The table below covers 9 crystals of space group P2/m and gives the density and volume per atom of each. PET-OMAD-S calculations in UPET supply every value.

| crystal | density (g/cm³) | volume per atom (Å³) |
|---|---|---|
| CaMgZn4As4 | 5.3 | 19.6 |
| SnPbPBr | 6.6 | 27.4 |
| Al3InAs4 | 5.3 | 19.4 |
| TaW | 18.3 | 16.6 |
| YSc2InN4 | 5.9 | 12.3 |
| Al7Co | 3.5 | 14.8 |
| CuAu3Sn2Sb2 | 10.8 | 21.8 |
| PtSnTe2S2 | 7.4 | 23.6 |
| LaAlAu3Si | 11.5 | 19.0 |

- The volume per atom ranges from 12.3 Å³ for YSc2InN4 to 27.4 Å³ for SnPbPBr.
- The density varies without any clear dependence on the volume per atom.
- Density in g/cm³ is 1.6605 times the mean atomic mass in u, divided by the volume per atom in Å³.
- Averaged over the 3 crystals that contain tin, the volume per atom comes to 24.3 Å³. The other crystals give a mean of 16.9 Å³.